The workflow computed maximum zone-centre phonon frequency without LO shift and volume per atom for 8 crystals that contain silicon. It used vdW-DF-cx as the method and SIESTA as the program. The results are collected in the following table. Mean atomic masses are taken from the chemical formulas. They are not outputs of the calculations.

```
crystal                max. phonon at Γ, no LO shift (cm⁻¹)  volume per atom (Å³)  mean atomic mass (u)
AlSiPbH (P3m1)                                         1302                 18.63                  65.8
CrSi2 (P6_222)                                          483                 11.82                  36.1
HfNiSi (half-Heusler)                                   311                 15.86                  88.4
HfSiTe (P4/nmm)                                         328                 21.73                 111.4
SiGe (zinc blende)                                      408                 21.95                  50.4
Si5Sn (Imm2)                                            501                 22.70                  43.2
Si7Ge (P-4m2)                                           507                 20.95                  33.7
NiRuSi2 (P2_1)                                          440                 12.20                  54.0
```

In this table, the maximum zone-centre phonon frequency without LO shift and the volume per atom show no clear relation. The largest volume per atom in the table is that of Si5Sn, 22.70 Å³. The smallest is that of CrSi2, 11.82 Å³.